## Computed mean nearest-neighbour distance, density and minimum direct gap for crystals that contain silver

Here are 7 crystals that contain silver, each with its mean nearest-neighbour distance, density and minimum direct gap as calculated with PBEsol in Quantum ESPRESSO.

| crystal | mean nearest-neighbour distance (Å) | density (g/cm³) | minimum direct gap (eV) |
|---|---|---|---|
| Sr2AgAuO4 (C2/m) | 2.159 | 7.372 | 1.566 |
| AgBr (rock salt) | 2.837 | 6.826 | 2.565 |
| AgNbO3 (cubic perovskite) | 2.137 | 6.720 | 1.575 |
| YAgTe2 (P-42_1m) | 2.891 | 6.655 | 0.825 |
| GaAgSe2 (I-42d) | 2.470 | 5.735 | 0.224 |
| CsAgPb2I6 (P4/mmm) | 3.298 | 5.036 | 0.819 |
| Rb2InAgCl6 (Fm-3m) | 2.755 | 3.683 | 0.771 |

The minimum direct gap is largest for AgBr (2.565 eV) and smallest for GaAgSe2 (0.224 eV). Crystals with a larger minimum direct gap tend to have a higher density as well. AgBr and Sr2AgAuO4 are an exception. AgBr has a larger minimum direct gap than Sr2AgAuO4 (2.565 eV and 1.566 eV), but a lower density (6.826 g/cm³ and 7.372 g/cm³). YAgTe2 and CsAgPb2I6 are almost level in minimum direct gap, at 0.825 eV and 0.819 eV. In density they are well apart, at 6.655 g/cm³ and 5.036 g/cm³.